**Films with (0001) faces: calculated density of states near the Fermi level, surface energy, work function and mean nearest-neighbour distance**

This table records the calculated density of states near the Fermi level, surface energy, work function and mean nearest-neighbour distance for 9 films with (0001) faces. All calculations were done with PBEsol in VASP 6.6.1.

| crystal | crystal structure | film | DOS within 0.2 eV of the Fermi level (states/eV per atom) | surface energy (J/m²) | work function (eV) | mean nearest-neighbour distance (Å) |
|---|---|---|---|---|---|---|
| Mg3Sn(0001) | P6_3/mmc | 10.3 Å | 0.37 | 0.5 | 3.696 | 3.0941 |
| Sb(0001) | R-3m | 18.4 Å | 0.11 | 0.3 | 4.318 | 2.9256 |
| Au(0001) | P6_3/mmc | 12.0 Å | 0.32 | 0.9 | 5.381 | 2.8661 |
| Ti(0001) | hcp | 11.5 Å | 1.42 | 2.1 | 4.562 | 2.7429 |
| LiZn3(0001) | P6_3/mmc | 6.4 Å | 0.38 | 1.0 | 4.245 | 2.6872 |
| Ir3W(0001) | P6_3/mmc | 6.6 Å | 0.65 | 2.9 | 5.495 | 2.6417 |
| Fe3Sn(0001) | P6_3/mmc | 8.5 Å | 0.75 | 1.7 | 4.636 | 2.4973 |
| Rh3Si2(0001) | P-3m1 | 15.1 Å | 0.45 | 1.9 | 4.757 | 2.3918 |
| Mo2As2O(0001) | R-3m | 18.9 Å | 0.83 | 0.7 | 4.785 | 2.1015 |

The mean nearest-neighbour distance ranged from 2.1015 Å for Mo2As2O(0001) to 3.0941 Å for Mg3Sn(0001), so these two crystals had the smallest and the largest mean nearest-neighbour distance in the set. A higher density of states near the Fermi level tended to go with a smaller mean nearest-neighbour distance in this set. Ti(0001) did not follow this tendency. Its density of states near the Fermi level was higher than that of Rh3Si2(0001) (1.42 states/eV per atom against 0.45 states/eV per atom), yet its mean nearest-neighbour distance was larger, at 2.7429 Å against 2.3918 Å.